Current results on electron affinity, surface energy and ionisation energy for films that contain silver

The table below lists the electron affinity, surface energy and ionisation energy I have calculated so far for 19 films that contain silver, using r2SCAN in the unnamed code.

| crystal | crystal structure | film | electron affinity (eV) | surface energy (J/m²) | ionisation energy (eV) |
|---|---|---|---|---|---|
| LiAgF4(001) | P2_1/c | 4.0 Å | 6.60 | 0.279 | 8.631 |
| Ag2O3(110) | Fdd2 | 12.1 Å | 6.13 | 1.588 | 6.364 |
| Cd2Ag3BiO6(010) | C2/m | 15.2 Å | 5.03 | 0.632 | 5.149 |
| GaInAg2Se4(100) | I-4 | 9.0 Å | 4.93 | 0.622 | 5.841 |
| InAgS2(010) | Pna2_1 | 16.3 Å | 4.70 | 0.419 | 6.027 |
| Ag2S3(100) | Fdd2 | 6.0 Å | 4.66 | 0.419 | 5.764 |
| Ag2SnSeS2(100) | Cmc2_1 | 12.2 Å | 4.38 | 0.190 | 5.588 |
| InCdAgSe3(010) | Cm | 6.4 Å | 4.22 | 0.368 | 5.689 |
| AgCl(001) | rock salt | 16.6 Å | 4.15 | 0.229 | 5.721 |
| AgGaS2(110) | I-42d | 10.0 Å | 4.10 | 0.460 | 6.208 |
| BeAg2SnSe4(100) | I-4 | 8.8 Å | 3.91 | 0.659 | 5.094 |
| AlAgO2(10-10) | P6_3/mmc | 7.5 Å | 3.82 | 1.040 | 5.299 |
| GaAg2BS4(100) | I-4 | 5.5 Å | 3.74 | 0.564 | 5.597 |
| InAg2BS4(100) | I-4 | 13.9 Å | 3.65 | 0.691 | 5.232 |
| KAgSb2S4(100) | C2 | 10.2 Å | 3.46 | 0.175 | 5.147 |
| Ag2SO3(001) | P2_1/c | 4.7 Å | 3.34 | 0.357 | 6.089 |
| CsAg3S2(100) | C2/m | 14.6 Å | 3.31 | 0.443 | 4.136 |
| LaAgSO(100) | P4/nmm | 8.2 Å | 2.54 | 0.941 | 4.120 |
| KAgSiO3(001) | C2/c | 5.0 Å | 1.54 | 0.091 | 4.467 |

- Among these results, KAgSiO3(001) has the lowest surface energy (0.091 J/m²) and Ag2O3(110) the highest surface energy (1.588 J/m²).
- I see no clear relation between electron affinity and surface energy in this table.
- Averaged over the 6 crystals that contain oxygen, the surface energy is 0.775 J/m². For the rest it is 0.424 J/m².